This page lists the density and mean nearest-neighbour distance of 9 crystals of space group P4/mmm. I calculated all values with PET-MAD-S 1.6 in UPET 0.3.1.

```
crystal     density (g/cm³)  mean nearest-neighbour distance (Å)
ThYN2                   9.1                                2.512
TaNbAl6                 5.8                                2.714
Rb5PCl2                 2.0                                3.242
MgZn3Pb2S6              5.4                                2.527
ZrHfS4                  5.5                                2.689
K4Cd2CS2                3.1                                2.870
K2SnPbF6                4.1                                2.530
YBi2ClO4                7.5                                2.391
HfNbC2                 10.4                                2.274
```

The largest mean nearest-neighbour distance in the table belongs to Rb5PCl2 (3.242 Å), the smallest to HfNbC2 (2.274 Å). On the whole, mean nearest-neighbour distance falls as density rises in this table, with some exceptions. TaNbAl6 does not fit the trend. Compared with MgZn3Pb2S6, its density is higher (5.8 g/cm³ against 5.4 g/cm³), while its mean nearest-neighbour distance is larger (2.714 Å against 2.527 Å).